### Calculated values: volume per atom and density of crystals of space group P4/mmm that contain ruthenium

The table lists volume per atom and density for 20 crystals of space group P4/mmm that contain ruthenium. All values were calculated with PBEsol in the unnamed plane-wave code.

| crystal | volume per atom (Å³) | density (g/cm³) |
|---|---|---|
| Ti2Al5Ru | 15.1 | 4.56 |
| Al2Ru | 16.5 | 5.19 |
| Sr2CaRu3O9 | 11.8 | 6.20 |
| Al6Cu3PtRu2 | 13.3 | 7.83 |
| Ga2Ru | 16.6 | 8.04 |
| Ta2Al5Ru | 15.4 | 8.05 |
| Ti3Ru2Mo | 14.5 | 8.42 |
| ScRuBi2O6 | 12.5 | 8.74 |
| In2Ru | 20.7 | 8.84 |
| AlRuBi2O6 | 11.4 | 9.37 |
| Fe2CoRu | 11.7 | 9.61 |
| TiRu2Mo | 14.3 | 10.08 |
| Sc2TaNbRu4 | 15.5 | 10.26 |
| Ti2TaNbRu4 | 14.8 | 10.83 |
| CuRu | 12.6 | 10.88 |
| TaRu3Si2 | 13.3 | 11.23 |
| RuPb2 | 23.7 | 12.05 |
| TiTaRu2 | 14.8 | 12.11 |
| CoRu7 | 13.0 | 12.25 |
| RhRu | 13.4 | 12.63 |

The volume per atom ranges from 11.4 Å³ for AlRuBi2O6 to 23.7 Å³ for RuPb2. The density does not follow the volume per atom in any clear way. Density depends on mean atomic mass and volume per atom. It is their ratio. In units of u and Å³, a factor of 1.6605 yields g/cm³.